Table of outward shift of the neighbours and maximum atomic spin moment for indium vacancies

The table below gives the outward shift of the neighbours and maximum atomic spin moment of 14 indium vacancies, all calculated with PBEsol in VASP 6.6.1.

```
crystal     crystal structure                                                                               defect  mean outward shift of neighbours (Å)  max. spin moment of an atom (μB)
InAs                 wurtzite                                                         In vacancy, cell of 35 atoms                                −0.335                               0.1
InAlN2                   R-3m                                                         In vacancy, cell of 27 atoms                                 0.116                               0.1
Sc2Al2InN5               R-3m                                                         In vacancy, cell of 39 atoms                                 0.086                               0.1
AlGaIn2N4                 I-4  In vacancy (site 1 of 2), +1.5% biaxial strain in the (001) plane, cell of 31 atoms                                 0.348                               0.2
Mg2AlIn3O8               R-3m                                                         In vacancy, cell of 27 atoms                                 0.152                               0.4
ScGaIn2O6                  R3                                           In vacancy (site 1 of 2), cell of 39 atoms                                 0.186                               0.4
GaIn3N4                 P-43m                                                         In vacancy, cell of 31 atoms                                 0.175                               0.4
ScAlIn2O6                  R3                                           In vacancy (site 1 of 2), cell of 39 atoms                                 0.191                               0.4
Sc2AlInO6                  R3                                                         In vacancy, cell of 39 atoms                                 0.179                               0.4
Al2GaIn3N6               P31m                                                         In vacancy, cell of 35 atoms                                 0.049                               0.5
YInO3                     R32                                                         In vacancy, cell of 29 atoms                                 0.334                               0.5
AlIn2N3                  P3m1                                           In vacancy (site 1 of 2), cell of 23 atoms                                 0.140                               0.5
GaInN2                   P3m1                                                         In vacancy, cell of 35 atoms                                 0.059                               0.5
Al3In5N8                   Cm                                           In vacancy (site 3 of 5), cell of 31 atoms                                 0.124                               0.5
```

Sorting the crystals by outward shift of the neighbours leaves the maximum atomic spin moment without any clear pattern. The outward shift of the neighbours is largest for the In vacancy in AlGaIn2N4 and smallest for the In vacancy in InAs, the two values being 0.348 Å and −0.335 Å.